**Calculated change in volume per atom and distance to the site's neighbours of point defects in crystals that contain selenium**

For 9 point defects in crystals that contain selenium, the table gives the change in volume per atom and distance to the site's neighbours as we calculate them with PET-OMAD-S, using UPET.

| crystal | crystal structure | defect | change in volume (%) | mean distance to neighbours (Å) |
|---|---|---|---|---|
| Cd2TeSe | R3m | 25% N | -7.8 | 2.17 |
| ZnSe | wurtzite | As-doped, cell of 36 atoms | 0.2 | 2.36 |
| CoSe | NiAs type | Fe-doped, cell of 36 atoms | -0.1 | 2.44 |
| CuRh2Se4 | spinel | Ti-doped, cell of 28 atoms | -0.2 | 2.54 |
| AgSnSe2 | R-3m | 14.3% Ti | -0.9 | 2.59 |
| Al2Ga2Se3S3 | P1 | 16.7% Cl | 3.0 | 2.68 |
| Mg2Cd2Te3Se | Cm | 12.5% In | 0.6 | 2.79 |
| Sb4Te5Se | P1 | Cl-doped, cell of 40 atoms | 0.3 | 2.94 |
| Pb4SeS3 | Pm-3m | Te-doped, cell of 32 atoms | 1.4 | 3.07 |

Te-doped Pb4SeS3 has the largest distance to the site's neighbours in the table, 3.07 Å, and Cd2TeSe with 25% N has the smallest distance to the site's neighbours, 2.17 Å. The change in volume per atom tends to rise with the distance to the site's neighbours: where the distance to the site's neighbours is larger, the change in volume per atom is mostly larger too. The tendency does not hold for AgSnSe2 with 14.3% Ti and As-doped ZnSe. Although AgSnSe2 with 14.3% Ti has the larger distance to the site's neighbours of the two, 2.59 Å against 2.36 Å, its change in volume per atom of -0.9 % is smaller than the 0.2 % of As-doped ZnSe. The comparison of Cl-doped Sb4Te5Se with Al2Ga2Se3S3 with 16.7% Cl gives a further exception. Although Cl-doped Sb4Te5Se has the larger distance to the site's neighbours, with 2.94 Å against 2.68 Å, its change in volume per atom (0.3 %) is smaller than the value for Al2Ga2Se3S3 with 16.7% Cl (3.0 %).